We consider here 6 crystals of space group C2/m, whose lattice parameter c, minimum optical phonon frequency and band gap were computed with PBE+D3(BJ) in SIESTA and are listed in the table that follows. The mean atomic mass is not a result of the calculations but follows directly from the chemical formula.

| crystal | mean atomic mass (u) | c (Å) | min. optical phonon at Γ (cm⁻¹) | band gap (eV) |
|---|---|---|---|---|
| SbBr3 | 90.4 | 6.7323 | 38.4 | 2.144 |
| Ba2LaSbO6 | 63.1 | 6.2070 | 50.0 | 3.315 |
| MgCdCl4 | 46.4 | 6.5195 | 72.3 | 3.978 |
| RbK5Br6 | 63.4 | 8.1017 | 54.7 | 4.508 |
| Bi2Sb2Te5S | 133.2 | 7.4263 | 38.2 | 0.000 |
| RbK5I6 | 86.9 | 8.6255 | 36.1 | 4.054 |

The extremes of minimum optical phonon frequency are found in MgCdCl4 (72.3 cm⁻¹) and RbK5I6 (36.1 cm⁻¹). A higher mean atomic mass tends to go with a lower minimum optical phonon frequency in this table.

Compare SbBr3 with RbK5I6. With 90.4 u against 86.9 u, SbBr3 has a higher mean atomic mass, yet its minimum optical phonon frequency of 38.4 cm⁻¹ is higher than the 36.1 cm⁻¹ of RbK5I6. For the other crystals the mean minimum optical phonon frequency is 54.4 cm⁻¹, while for the 3 that contain antimony it is 42.2 cm⁻¹.